### Volume per atom, minimum optical phonon frequency and bulk modulus of crystals of four elements

The table that follows gathers 10 crystals of four elements together with their volume per atom, minimum optical phonon frequency and bulk modulus. The values are not measured but calculated, with PET-OMat-S as implemented in UPET 0.3.1.

```json
[
  {"crystal": "BaCoSeO (Cmcm)", "volume per atom (Å³)": 21.7, "min. optical phonon at Γ (cm⁻¹)": -30.02, "bulk modulus (GPa)": 47.02},
  {"crystal": "CaSnPbCl6 (P312)", "volume per atom (Å³)": 31.0, "min. optical phonon at Γ (cm⁻¹)": 19.61, "bulk modulus (GPa)": 28.20},
  {"crystal": "Ta3CrMo2N6 (C2/m)", "volume per atom (Å³)": 10.2, "min. optical phonon at Γ (cm⁻¹)": 110.73, "bulk modulus (GPa)": 324.28},
  {"crystal": "TiNb3Al4Ru8 (R-3m)", "volume per atom (Å³)": 14.7, "min. optical phonon at Γ (cm⁻¹)": 75.88, "bulk modulus (GPa)": 218.75},
  {"crystal": "VW2MoSi8 (Cmmm)", "volume per atom (Å³)": 13.5, "min. optical phonon at Γ (cm⁻¹)": 106.30, "bulk modulus (GPa)": 199.97},
  {"crystal": "Hf2TiVN4 (I4/mmm)", "volume per atom (Å³)": 10.7, "min. optical phonon at Γ (cm⁻¹)": -25.73, "bulk modulus (GPa)": 241.33},
  {"crystal": "LaGaNi2Si (I4mm)", "volume per atom (Å³)": 17.1, "min. optical phonon at Γ (cm⁻¹)": 68.30, "bulk modulus (GPa)": 101.18},
  {"crystal": "Al4Ni2Ru2Mo (P3m1)", "volume per atom (Å³)": 15.8, "min. optical phonon at Γ (cm⁻¹)": 76.29, "bulk modulus (GPa)": 133.61},
  {"crystal": "BaTiH2Se2 (Pmm2)", "volume per atom (Å³)": 17.4, "min. optical phonon at Γ (cm⁻¹)": 79.08, "bulk modulus (GPa)": 64.71},
  {"crystal": "Al3Ga2Sb2As3 (R3m)", "volume per atom (Å³)": 26.3, "min. optical phonon at Γ (cm⁻¹)": 38.27, "bulk modulus (GPa)": 53.89}
]
```

The volume per atom ranges from 10.2 Å³ for Ta3CrMo2N6 to 31.0 Å³ for CaSnPbCl6. A higher bulk modulus goes, in most cases, with a smaller volume per atom. Consider TiNb3Al4Ru8 and VW2MoSi8. The bulk modulus is 218.75 GPa for TiNb3Al4Ru8 and 199.97 GPa for VW2MoSi8, so TiNb3Al4Ru8 has the higher bulk modulus. Its volume per atom, however, is larger: 14.7 Å³, as against 13.5 Å³. Readers of the table should take each negative phonon frequency as an imaginary frequency. A structure with one of these is not stable in the form shown.